For 7 films that contain nitrogen, the table gives the density of states near the Fermi level and work function as PW91 calculations in VASP 6.6.1 yield them. The crystal structures rest on a relaxation with PBEsol, carried out before the present calculations.

| crystal | crystal structure | film | DOS within 0.2 eV of the Fermi level (states/eV per atom) | work function (eV) |
|---|---|---|---|---|
| NbN(11-20) | WC type | 4.4 Å | 0.906 | 3.8 |
| Ba2N(10-11) | R-3m | 16.8 Å | 0.589 | 2.1 |
| TaN(11-20) | WC type | 8.8 Å | 0.507 | 4.5 |
| HfTiN2(010) | Pmmn | 8.8 Å | 0.445 | 2.4 |
| ZrHfN2(110) | P4/mmm | 9.0 Å | 0.416 | 2.1 |
| HfTi2CN2(110) | I4/mmm | 8.8 Å | 0.307 | 3.0 |
| ScN(001) | rock salt | 11.2 Å | 0.016 | 3.5 |

A mean work function of 2.5 eV characterizes the 3 crystals that contain hafnium, while the remaining crystals average 3.5 eV. The work function varies from crystal to crystal without any evident link to the density of states near the Fermi level.